## Table of effective electron mass, minimum direct gap and effective hole mass for crystals of space group Pm

9 crystals of space group Pm with their effective electron mass, minimum direct gap and effective hole mass, calculated with r2SCAN+D3(BJ) in the unnamed code. The calculations leave open whether every crystal here can be made. Some are known only on paper.

```
crystal      electron mass (mₑ)  minimum direct gap (eV)  hole mass (mₑ)
Y3AlN4                     0.36                    2.213             0.8
Ga3AlN4                    0.22                    2.951             0.6
Y2Bi2Te3S3                 0.42                    0.911             0.5
Al2Bi2Te3S3                0.26                    0.783             0.5
Mg2ZnCdSe4                 0.18                    2.203             0.5
Sc3AlN4                    0.57                    2.002             0.4
AlIn3N4                    0.11                    0.759             0.3
GaIn3Se3S                  0.14                    0.970             0.3
Bi2Sb2Te5Se                0.11                    0.403             0.1
```

Ga3AlN4 has the largest minimum direct gap (2.951 eV), and Bi2Sb2Te5Se has the smallest minimum direct gap (0.403 eV). Mostly, a crystal with a larger minimum direct gap also has a larger effective hole mass. For Sc3AlN4 the minimum direct gap is larger than for Y2Bi2Te3S3 (2.002 eV, 0.911 eV), but the effective hole mass is smaller (0.4 mₑ, 0.5 mₑ). The minimum direct gap of Y3AlN4 (2.213 eV) is close to that of Mg2ZnCdSe4 (2.203 eV), while their effective hole mass differs clearly, 0.8 mₑ against 0.5 mₑ.